For each of 7 point defects in crystals that contain tin, the table shows the change in volume per atom and distance to the site's neighbours. These figures were computed with r2SCAN, using VASP 6.6.1.

```
crystal,crystal structure,defect,change in volume (%),mean distance to neighbours (Å)
Si2Sn,Cm,25% C,-12.751,2.172
SrSnP,P4/nmm,12.5% Sb,0.066,2.458
Si3Sn,C2/m,12.5% Ga,-1.766,2.466
Si3GeSnC3,P3m1,"Sb-doped, cell of 32 atoms",0.215,2.660
ThPdSn,half-Heusler,25% As,-2.145,2.935
Sn2PbSe2S,P3m1,25% Bi,1.465,2.947
GeSnSb2,I-42d,25% Bi,1.440,3.147
```

The distance to the site's neighbours is largest for GeSnSb2 with 25% Bi, at 3.147 Å, and smallest for Si2Sn with 25% C, at 2.172 Å. The distance to the site's neighbours mostly follows the change in volume per atom. A larger change in volume per atom usually comes with a larger distance to the site's neighbours. SrSnP with 12.5% Sb and ThPdSn with 25% As go against this. Although SrSnP with 12.5% Sb has the larger change in volume per atom of the two (0.066 % and -2.145 %), its distance to the site's neighbours of 2.458 Å is smaller than the 2.935 Å of ThPdSn with 25% As. Crystals that contain silicon, 3 in all, average 2.433 Å in distance to the site's neighbours, against 2.872 Å for the rest.